For 12 crystals of space group C2/m, the table gives the density, longitudinal speed of sound and Poisson's ratio as calculated with PET-OMAD-S in UPET 0.3.1. One column is not a calculated result: the mean atomic mass, which is fixed by the formula.

| crystal | density (g/cm³) | longitudinal speed of sound (km/s) | mean atomic mass (u) | Poisson's ratio |
|---|---|---|---|---|
| Au3Pd2Ir | 17.7 | 3.91 | 166 | 0.375 |
| Cu6Ag | 9.6 | 4.64 | 70 | 0.364 |
| Nb4W2C3 | 10.8 | 5.44 | 86 | 0.362 |
| Ba2Nb2O7 | 4.3 | 4.12 | 52 | 0.357 |
| Mg2HgC3N6 | 4.4 | 5.56 | 31 | 0.353 |
| NbW2Mo | 14.4 | 5.09 | 139 | 0.335 |
| Y6ScGaN8 | 5.9 | 7.12 | 48 | 0.252 |
| ScInN2 | 6.6 | 7.07 | 47 | 0.247 |
| HfTiMo2C4 | 9.2 | 7.43 | 58 | 0.236 |
| TiAl6Mo | 4.2 | 7.37 | 38 | 0.231 |
| Sc2AlN3 | 4.3 | 10.06 | 26 | 0.196 |
| TiNb2Al9 | 4.2 | 7.32 | 40 | 0.185 |

Au3Pd2Ir has the highest Poisson's ratio in the table, 0.375, and TiNb2Al9 the lowest, 0.185. A higher Poisson's ratio mostly goes with a lower longitudinal speed of sound in this table. Against this tendency, HfTiMo2C4 has a higher Poisson's ratio than TiNb2Al9 (0.236 against 0.185) and still a higher longitudinal speed of sound (7.43 km/s against 7.32 km/s). The 3 crystals that contain aluminium have a mean Poisson's ratio of 0.204. For the others, the mean is 0.320.